## Computed maximum atomic spin moment and maximum gap near the Fermi level of point defects in crystals that contain oxygen

The values of maximum atomic spin moment and maximum gap near the Fermi level in the table come from r2SCAN calculations in GPAW 26.7.0 on 10 point defects in crystals that contain oxygen. Before these calculations, we relax the crystal structures with PBE.

```
crystal    crystal structure                                           defect  max. spin moment of an atom (μB)  max. gap near the Fermi level (eV)
Y2O3                    R-3c                      Y vacancy, cell of 29 atoms                             0.362                               4.295
Si2GeO6                   C2                                          16.7% H                             0.224                               3.457
Al2O3                    R3m  8.33% N, −2% biaxial strain in the (0001) plane                             0.267                               3.022
HfTiPb2O6               Pmm2                                         8.33% Cl                             0.701                               2.374
LaScNb2O8                I-4                 O interstitial, cell of 25 atoms                             0.568                               2.322
ZrHfTi2O8               Cmm2       Ti vacancy (site 1 of 2), cell of 23 atoms                             0.402                               2.216
ScNbPb2O6               Amm2                                          16.7% N                             0.290                               1.708
SiO2                  Pna2_1                Cu interstitial, cell of 25 atoms                             0.243                               1.337
CeO2                fluorite                                            25% N                             0.294                               0.830
MgZnCdO3              Cmc2_1                                          16.7% N                             0.295                               0.410
```

The maximum gap near the Fermi level reaches its maximum for the Y vacancy in Y2O3 (4.295 eV) and its minimum for MgZnCdO3 with 16.7% N (0.410 eV). The maximum gap near the Fermi level does not follow the maximum atomic spin moment in any clear way here.